This table gives the density and volume per atom of 10 crystals that contain arsenic, as obtained from PET-OMat-S calculations carried out in UPET. Unlike the other columns, the mean atomic mass does not come from the calculations but simply from the formula.

\begin{tabular}{lrrrr}
\hline
crystal & structure & density (g/cm³) & mean atomic mass (u) & volume per atom (Å³) \\
\hline
LiAlAs2O7 & C2 & 3.967 & 27 & 11.26 \\
CaCu4As2 & R-3m & 6.504 & 63 & 16.20 \\
Ga2In2As3P & P3m1 & 5.001 & 78 & 25.94 \\
Al2Ga2AsP3 & R3m & 3.482 & 45 & 21.54 \\
SrMnBiAs & I4/mmm & 6.537 & 107 & 27.08 \\
Li2Mg2BiAs & P4mm & 4.655 & 58 & 20.59 \\
Al3GaIn2Sb2As4 & Cm & 4.637 & 77 & 27.56 \\
Al5GaAs3P3 & Pmm2 & 3.260 & 44 & 22.17 \\
PtAs & NiAs type & 12.263 & 135 & 18.28 \\
NaSc3HgAs4 & P-43m & 4.377 & 73 & 27.74 \\
\hline
\end{tabular}

Looking down the table, one sees that the density mostly follows the mean atomic mass: crystals with a higher mean atomic mass usually have a higher density. A comparison of Al3GaIn2Sb2As4 with CaCu4As2 runs against this tendency: Al3GaIn2Sb2As4 has a higher mean atomic mass (77 u against 63 u), and yet its density, 4.637 g/cm³, is lower than the 6.504 g/cm³ of CaCu4As2.

Al3GaIn2Sb2As4 is less dense than CaCu4As2 despite its heavier atoms. The reason is the volume per atom, 27.56 Å³ compared with 16.20 Å³, and because density is mean atomic mass divided by this volume, nothing else is needed to explain it. The density ranges from 3.260 g/cm³ for Al5GaAs3P3 to 12.263 g/cm³ for PtAs. For the 4 crystals that contain aluminium, the mean density comes to 3.837 g/cm³. The other crystals give a mean of 6.556 g/cm³.